The table lists the ionisation energy, minimum direct gap and surface energy of 10 films that contain tin. All values were calculated with r2SCAN in GPAW.

| crystal | crystal structure | film | ionisation energy (eV) | minimum direct gap (eV) | surface energy (J/m²) |
|---|---|---|---|---|---|
| Sn3TeSe2(100) | Immm | 8.7 Å | 4.5 | 0.63 | 0.15 |
| PtSnSe(001) | P2_13 | 9.5 Å | 5.2 | 0.67 | 0.86 |
| KSnAs(10-10) | P6_3mc | 7.1 Å | 3.2 | 0.75 | 0.58 |
| CdSnAs2(110) | I-42d | 6.5 Å | 5.2 | 0.80 | 0.59 |
| Sn3TeSeS(11-20) | P3m1 | 6.4 Å | 4.6 | 0.83 | 0.32 |
| SnPbTeSe(100) | P4/nmm | 8.8 Å | 4.5 | 0.89 | 0.22 |
| Si2SnN4(010) | P2_1/m | 6.1 Å | 6.1 | 0.98 | 2.12 |
| Ge2SnTe2Se(11-20) | P3m1 | 8.4 Å | 5.0 | 1.08 | 0.26 |
| SnS2(001) | Fd-3m | 7.9 Å | 6.2 | 1.35 | 0.39 |
| SnO2(0001) | P3_221 | 8.3 Å | 7.7 | 2.41 | 0.63 |

The minimum direct gap spans from 0.63 eV for Sn3TeSe2(100) to 2.41 eV for SnO2(0001). A higher ionisation energy usually goes with a larger minimum direct gap in this table. PtSnSe(001) goes against this. Its ionisation energy is higher than that of SnPbTeSe(100) (5.2 eV against 4.5 eV). Yet its minimum direct gap is smaller (0.67 eV against 0.89 eV).